For 11 crystals that contain boron, the longitudinal speed of sound, mean nearest-neighbour distance and density have been calculated with PET-MAD-S 1.6, using UPET 0.3.1. The results are collected in the table below.

| crystal | structure | longitudinal speed of sound (km/s) | mean nearest-neighbour distance (Å) | density (g/cm³) |
|---|---|---|---|---|
| ZrHfB2 | Pmc2_1 | 6.05 | 2.174 | 9.138 |
| InBN2 | P-4m2 | 7.44 | 1.778 | 6.413 |
| Zr3NbB8 | P6/mmm | 8.44 | 2.045 | 6.259 |
| B4Sb2AsP | P3m1 | 7.04 | 2.104 | 5.305 |
| In4B2As3P3 | Cm | 5.05 | 2.217 | 5.177 |
| Ti3VB4 | Pm | 9.18 | 2.058 | 4.827 |
| YB2C2 | P4/mbm | 8.58 | 1.756 | 4.301 |
| BN | zinc blende | 15.59 | 1.561 | 3.519 |
| AlInB2P4 | R3m | 6.95 | 2.119 | 3.517 |
| AlB5P5N | P31m | 10.79 | 1.841 | 2.935 |
| Al3GaB2P6 | Cm | 8.10 | 2.147 | 2.864 |

At the upper end of the range, BN reaches a longitudinal speed of sound of 15.59 km/s. At the lower end stands In4B2As3P3, with 5.05 km/s. Where the mean nearest-neighbour distance is larger, the longitudinal speed of sound is usually lower. Ti3VB4 and InBN2 form an exception: the larger mean nearest-neighbour distance belongs to Ti3VB4 (2.058 Å, compared with 1.778 Å), whereas its longitudinal speed of sound (9.18 km/s) is higher than that of InBN2 (7.44 km/s). For the 3 entries that contain nitrogen, the mean longitudinal speed of sound amounts to 11.27 km/s, as against 7.42 km/s for the remainder.